Results for films that contain molybdenum: density of states near the Fermi level, work function and surface energy

Calculations with PBEsol in SIESTA 5.4.2 were carried out for 17 films that contain molybdenum. The table gives the resulting density of states near the Fermi level, work function and surface energy.

| crystal | crystal structure | film | DOS within 0.2 eV of the Fermi level (states/eV per atom) | work function (eV) | surface energy (J/m²) |
|---|---|---|---|---|---|
| KAgMo2C2(11-20) | P-6m2 | 7.8 Å | 0.480 | 2.6 | 1.29 |
| Ta3Mo3N4(110) | P4mm | 6.4 Å | 0.570 | 3.3 | 2.53 |
| TiAlMoC(11-20) | P-3m1 | 6.0 Å | 0.780 | 3.4 | 2.91 |
| HfMoN2(11-20) | P-6m2 | 7.4 Å | 0.663 | 3.6 | 1.89 |
| TaMoCN(11-20) | P3m1 | 8.7 Å | 0.367 | 3.7 | 3.02 |
| W4Mo(100) | C2/m | 12.9 Å | 0.711 | 4.0 | 4.00 |
| HfMoSi(001) | Pnma | 4.1 Å | 0.884 | 4.1 | 2.81 |
| Al5Mo(10-10) | P6_322 | 4.2 Å | 0.647 | 4.2 | 2.16 |
| Mo3P2C(10-10) | R32 | 6.2 Å | 0.661 | 4.2 | 2.60 |
| AgMo(010) | P2_1/m | 10.2 Å | 0.655 | 4.4 | 2.22 |
| Fe2MoB4(001) | Immm | 18.8 Å | 0.504 | 4.4 | 2.87 |
| Ni4Mo(001) | I4/m | 3.5 Å | 1.364 | 4.5 | 3.24 |
| MoP2(100) | C2/m | 14.7 Å | 0.311 | 4.6 | 1.79 |
| NiMoP2(11-20) | P6_3/mmc | 8.3 Å | 0.559 | 4.7 | 2.32 |
| MoN(10-10) | P6_3/mmc | 9.8 Å | 0.479 | 4.7 | 2.37 |
| Ni3Mo(100) | Pmmn | 6.3 Å | 0.994 | 4.8 | 2.89 |
| Pt2Mo(001) | Immm | 16.5 Å | 0.760 | 5.3 | 2.89 |

The work function ranges from 2.6 eV for KAgMo2C2(11-20) to 5.3 eV for Pt2Mo(001). For the crystals listed, the surface energy gives no reliable indication of the work function.